# Minimum direct gap, effective hole mass and effective electron mass of selected crystals that contain selenium

Using PBE within VASP 6.6.1, we calculated the minimum direct gap, effective hole mass and effective electron mass of 12 crystals that contain selenium. The results are collected in the table. Structural relaxation preceded the present calculations and was carried out with PBEsol. Unlike the other columns, the mean atomic mass is determined by the formula alone and not by the calculations.

```json
[
  {"crystal": "Mg8SeS7", "structure": "P3m1", "minimum direct gap (eV)": 2.803, "hole mass (mₑ)": 0.7, "electron mass (mₑ)": 0.26, "mean atomic mass (u)": 31.1},
  {"crystal": "Zn6SeS5", "structure": "P3m1", "minimum direct gap (eV)": 1.687, "hole mass (mₑ)": 0.4, "electron mass (mₑ)": 0.17, "mean atomic mass (u)": 52.6},
  {"crystal": "Zn5Se2S3", "structure": "R3m", "minimum direct gap (eV)": 1.596, "hole mass (mₑ)": 0.3, "electron mass (mₑ)": 0.15, "mean atomic mass (u)": 58.1},
  {"crystal": "SrLi4Se2I2", "structure": "P4/mmm", "minimum direct gap (eV)": 2.078, "hole mass (mₑ)": 0.7, "electron mass (mₑ)": 0.56, "mean atomic mass (u)": 58.6},
  {"crystal": "Sr2MgB2Se6", "structure": "C2/m", "minimum direct gap (eV)": 1.169, "hole mass (mₑ)": 0.5, "electron mass (mₑ)": 0.60, "mean atomic mass (u)": 63.2},
  {"crystal": "LiAgP2Se6", "structure": "C2", "minimum direct gap (eV)": 0.889, "hole mass (mₑ)": 0.4, "electron mass (mₑ)": 0.54, "mean atomic mass (u)": 65.1},
  {"crystal": "Cd8SeS7", "structure": "P3m1", "minimum direct gap (eV)": 0.811, "hole mass (mₑ)": 0.4, "electron mass (mₑ)": 0.12, "mean atomic mass (u)": 75.2},
  {"crystal": "AlGaIn2Se6", "structure": "Cm", "minimum direct gap (eV)": 0.673, "hole mass (mₑ)": 0.7, "electron mass (mₑ)": 0.14, "mean atomic mass (u)": 80.0},
  {"crystal": "MgCd2Se3", "structure": "P3m1", "minimum direct gap (eV)": 1.083, "hole mass (mₑ)": 0.3, "electron mass (mₑ)": 0.11, "mean atomic mass (u)": 81.0},
  {"crystal": "PdPtSe2S2", "structure": "P2_1/c", "minimum direct gap (eV)": 0.729, "hole mass (mₑ)": 0.6, "electron mass (mₑ)": 0.62, "mean atomic mass (u)": 87.3},
  {"crystal": "HgPbSeS", "structure": "P3m1", "minimum direct gap (eV)": 0.802, "hole mass (mₑ)": 0.5, "electron mass (mₑ)": 0.22, "mean atomic mass (u)": 129.7},
  {"crystal": "InTlTeSe", "structure": "Ima2", "minimum direct gap (eV)": 0.401, "hole mass (mₑ)": 0.3, "electron mass (mₑ)": 0.44, "mean atomic mass (u)": 131.4}
]
```

A higher mean atomic mass is, for the most part, accompanied by a smaller minimum direct gap. This tendency is not without exceptions. Although MgCd2Se3 has the higher mean atomic mass (81.0 u against 75.2 u for Cd8SeS7), its minimum direct gap of 1.083 eV is larger than that of Cd8SeS7, 0.811 eV. The mean minimum direct gap is 1.685 eV for the 3 crystals that contain magnesium and 1.074 eV for all others. Of all entries, Mg8SeS7 shows the largest minimum direct gap, 2.803 eV, whereas the minimum direct gap of InTlTeSe, 0.401 eV, is the smallest.